**Computed values of Fermi velocity and Drude plasma energy across crystals that contain titanium**

For 11 crystals that contain titanium, the Fermi velocity and Drude plasma energy were calculated with r2SCAN using the unnamed code. The results are collected in the following table. The column for mean atomic mass is computed from the formula of each crystal and is independent of the method used.

```json
[
  {"crystal": "TiN", "structure": "rock salt", "mean Fermi velocity (×10⁵ m/s)": 7.3, "mean atomic mass (u)": 30.94, "Drude plasma energy (eV)": 7.9},
  {"crystal": "TiW3", "structure": "Fm-3m", "mean Fermi velocity (×10⁵ m/s)": 5.9, "mean atomic mass (u)": 149.85, "Drude plasma energy (eV)": 7.5},
  {"crystal": "TiN", "structure": "P6_3/mmc", "mean Fermi velocity (×10⁵ m/s)": 4.9, "mean atomic mass (u)": 30.94, "Drude plasma energy (eV)": 5.6},
  {"crystal": "TiN", "structure": "NiAs type", "mean Fermi velocity (×10⁵ m/s)": 4.5, "mean atomic mass (u)": 30.94, "Drude plasma energy (eV)": 4.6},
  {"crystal": "TiN", "structure": "R3m", "mean Fermi velocity (×10⁵ m/s)": 2.7, "mean atomic mass (u)": 30.94, "Drude plasma energy (eV)": 1.8},
  {"crystal": "ZrTi2O", "structure": "Cmmm", "mean Fermi velocity (×10⁵ m/s)": 3.1, "mean atomic mass (u)": 50.74, "Drude plasma energy (eV)": 3.6},
  {"crystal": "ZrTi2N", "structure": "Cmmm", "mean Fermi velocity (×10⁵ m/s)": 3.8, "mean atomic mass (u)": 50.24, "Drude plasma energy (eV)": 3.5},
  {"crystal": "TiPd2Sn", "structure": "Heusler", "mean Fermi velocity (×10⁵ m/s)": 3.7, "mean atomic mass (u)": 94.85, "Drude plasma energy (eV)": 3.8},
  {"crystal": "Ti2Mo", "structure": "I4/mmm", "mean Fermi velocity (×10⁵ m/s)": 2.8, "mean atomic mass (u)": 63.89, "Drude plasma energy (eV)": 5.0},
  {"crystal": "ZrTi2C", "structure": "Cmmm", "mean Fermi velocity (×10⁵ m/s)": 3.0, "mean atomic mass (u)": 49.74, "Drude plasma energy (eV)": 3.9},
  {"crystal": "TiPd2", "structure": "Immm", "mean Fermi velocity (×10⁵ m/s)": 4.1, "mean atomic mass (u)": 86.90, "Drude plasma energy (eV)": 4.4}
]
```

The highest Drude plasma energy in the table belongs to TiN (rock salt) (7.9 eV), the lowest to TiN (R3m) (1.8 eV). In general, the Fermi velocity is higher where the Drude plasma energy is higher, with some exceptions. One departure from the trend concerns Ti2Mo and ZrTi2N. With a Drude plasma energy of 5.0 eV, Ti2Mo lies above ZrTi2N at 3.5 eV, but its Fermi velocity, 2.8 ×10⁵ m/s, is lower than that of ZrTi2N, 3.8 ×10⁵ m/s.